For 8 films with (010) faces, we worked out the ionisation energy and minimum direct gap. The method was PBEsol, and the program was GPAW. The table shows the values. The structures used here come from an earlier relaxation with PBE.

| crystal | crystal structure | film | ionisation energy (eV) | minimum direct gap (eV) |
|---|---|---|---|---|
| SiO2(010) | Pna2_1 | 7.1 Å | 7.837 | 3.9 |
| SiGeO4(010) | P2_1/c | 6.6 Å | 8.308 | 2.7 |
| GaAlN2(010) | Pmc2_1 | 11.0 Å | 5.810 | 2.2 |
| Bi2Sb2Te3Se3(010) | Cm | 4.2 Å | 4.762 | 1.6 |
| Cd4Te3Se(010) | Cm | 9.2 Å | 5.538 | 1.5 |
| Cd3TeSeS(010) | Imm2 | 6.6 Å | 5.413 | 1.2 |
| ZnHg2Se2S(010) | Cm | 6.3 Å | 5.616 | 1.1 |
| AlGa3AsP3(010) | Cm | 5.9 Å | 5.387 | 0.5 |

The ionisation energy and the minimum direct gap tend to rise together. A crystal with a higher ionisation energy usually has a larger minimum direct gap too. ZnHg2Se2S(010) and Bi2Sb2Te3Se3(010) go against this trend. The ionisation energy of ZnHg2Se2S(010) is higher (5.616 eV against 4.762 eV). But its minimum direct gap is smaller (1.1 eV against 1.6 eV).